## Debye temperature and density across a set of crystals of space group P4/mmm that contain bromine

Using PBEsol in VASP 6.6.1, Debye temperature and density were calculated for 10 crystals of space group P4/mmm that contain bromine, and the table gives the results.

```
crystal    elastic Debye temperature (K)  density (g/cm³)
K2IBr                                148              3.0
RbKBr2                               153              3.1
RbKIBr                               134              3.3
Na2IBr                               183              3.6
CsGeBrCl2                            213              4.0
Li2IBr                               235              4.0
CsPbBrCl2                            148              4.4
KAgBr2                               163              4.6
CsPbBr2Cl                            139              4.6
CsGeI2Br                             165              4.7
```

At the top of the range, Li2IBr reaches a Debye temperature of 235 K. At the bottom stands RbKIBr with 134 K. In this table the Debye temperature and the density show no clear relation. Taking the 4 crystals that contain potassium as one group, their mean Debye temperature is 150 K, against 180 K for the rest. Step by step down the group, the Debye temperature goes down: Li2IBr 235 K, Na2IBr 183 K, K2IBr 148 K.

As with any calculation of this kind, there is no indication of whether all these crystals can be made. Some exist only on paper.